## A comparison of maximum shift of a host atom and defect formation energy in hydrogen interstitials

The 18 hydrogen interstitials considered here were each calculated with PET-OMat-S, using UPET, and their maximum shift of a host atom and defect formation energy are collected in the table.

| crystal | crystal structure | defect | max. shift of a host atom (Å) | defect formation energy (eV) |
|---|---|---|---|---|
| Ti3WCN | Imm2 | H interstitial, cell of 31 atoms | 0.02 | −0.5 |
| Ru | hcp | H interstitial, cell of 37 atoms | 0.04 | 0.2 |
| Hf | hcp | H interstitial, cell of 37 atoms | 0.06 | −0.5 |
| Ba2TiO4 | I4/mmm | H interstitial, cell of 36 atoms | 0.08 | 2.3 |
| TiTaAl4 | Amm2 | H interstitial, cell of 37 atoms | 0.08 | 0.4 |
| PaN | rock salt | H interstitial, cell of 33 atoms | 0.09 | 0.5 |
| Hf3Ge3N8 | R3 | H interstitial, cell of 29 atoms | 0.13 | −0.1 |
| ZrCuSiP | P4/nmm | H interstitial, cell of 33 atoms | 0.14 | 0.7 |
| CrSi2 | I4/mmm | H interstitial, cell of 28 atoms | 0.16 | 1.2 |
| GaN | zinc blende | H interstitial, cell of 33 atoms | 0.16 | 1.5 |
| GaBO3 | R-3c | H interstitial, cell of 41 atoms | 0.17 | 1.2 |
| Al6PN5 | P3m1 | H interstitial, cell of 37 atoms | 0.23 | 1.1 |
| GaCuS2 | I-42d | H interstitial, cell of 33 atoms | 0.45 | 1.3 |
| Al2AsP | Pmn2_1 | H interstitial, cell of 33 atoms | 0.48 | 1.4 |
| Si2Ge | Imm2 | H interstitial, cell of 31 atoms | 0.49 | 1.3 |
| Ge5Sn | P3m1 | H interstitial, cell of 25 atoms | 0.57 | 0.9 |
| ZnSnN2 | R3m | H interstitial, cell of 29 atoms | 0.65 | −0.4 |
| In2PN | R3m | H interstitial, cell of 29 atoms | 0.76 | −0.6 |

For the crystals listed, defect formation energy and maximum shift of a host atom appear to be unrelated, at least in any clear way. Taking separately the 3 crystals that contain titanium, one finds a mean maximum shift of a host atom of 0.06 Å for them and of 0.31 Å for the rest. With a maximum shift of a host atom of 0.76 Å, the H interstitial in In2PN stands at the top of the set. The H interstitial in Ti3WCN stands at the bottom, with 0.02 Å. Only neutral defects are considered, and the energies refer to exchange of atoms with the pure elements.